The table lists 11 crystals of four elements with their electronic permittivity and Poisson's ratio. All values were calculated with PBEsol in VASP 6.6.1.

| crystal | electronic relative permittivity | Poisson's ratio |
|---|---|---|
| Cs2MgCdBr6 (P-3m1) | 3.390 | 0.3756 |
| CsRbZn2Br6 (P-6m2) | 3.609 | 0.3657 |
| HfSi2GeO8 (C222) | 3.779 | 0.3455 |
| Li4ZnCdCl8 (F-43m) | 3.232 | 0.3351 |
| LaTaSi2O8 (I-4m2) | 4.292 | 0.3344 |
| CaAl2SnO6 (R-3) | 3.214 | 0.2630 |
| Y2Tl2TeS3 (Cm) | 8.820 | 0.2617 |
| YScAl2N4 (C2/m) | 8.180 | 0.2602 |
| Al2BAsP2 (Imm2) | 9.976 | 0.2508 |
| Li4ZrTiO6 (C2) | 4.713 | 0.2368 |
| KYSO (P2/m) | 4.343 | 0.2178 |

At the top of the range lies Cs2MgCdBr6, with a Poisson's ratio of 0.3756. At the bottom lies KYSO, with 0.2178. On the whole, the Poisson's ratio is lower where the electronic permittivity is higher. This is a tendency, not a law. CsRbZn2Br6 is an exception. Its electronic permittivity is higher than that of CaAl2SnO6 (3.609 against 3.214). Yet its Poisson's ratio, 0.3657, is higher than that of CaAl2SnO6, 0.2630.